Using MACE-MPA-0 in MACE, elastic constant C13, Debye temperature and elastic constant C11 were calculated for 12 crystals that contain selenium, and the table gives the results.

```
crystal     structure  C13 (GPa)  elastic Debye temperature (K)  C11 (GPa)
Al3CuP2Se2      P-4m2       61.1                            363     131.24
Zn2TeSe          R-3m       40.4                            247      93.02
Mg4HgSe2S3        R3m       33.8                            236      77.45
Cd7Se2S5          R3m       32.5                            189      71.29
Mg3Te2Se         P3m1       26.9                            208      62.80
Ge4TeSe3          R3m       25.3                            188      70.87
Hg4Te2SeS        P3m1       23.8                            142      58.23
SiSe2           I-42d       21.3                            215      42.32
LiInSe2      I4_1/amd       18.9                            235      78.62
Cd4As2Se        P-6m2       18.7                            156      58.55
LiGaSeS          P3m1       17.3                            309     115.22
SiSe2          P3_221        9.3                            218      37.80
```

Crystals with a higher elastic constant C11 mostly have a higher Debye temperature as well, though not without exceptions. Against the trend, the Debye temperature of Ge4TeSe3 (188 K) is lower than that of SiSe2 (P3_221) (218 K), even though the elastic constant C11 of Ge4TeSe3 is higher, 70.87 GPa against 37.80 GPa. Comparing Cd7Se2S5 with SiSe2 (I-42d) gives a further exception: the elastic constant C11 is higher for Cd7Se2S5 (71.29 GPa) than for SiSe2 (I-42d) (42.32 GPa), but the Debye temperature is lower for Cd7Se2S5 (189 K) than for SiSe2 (I-42d) (215 K). Al3CuP2Se2 shows the highest Debye temperature here (363 K), Hg4Te2SeS the lowest (142 K).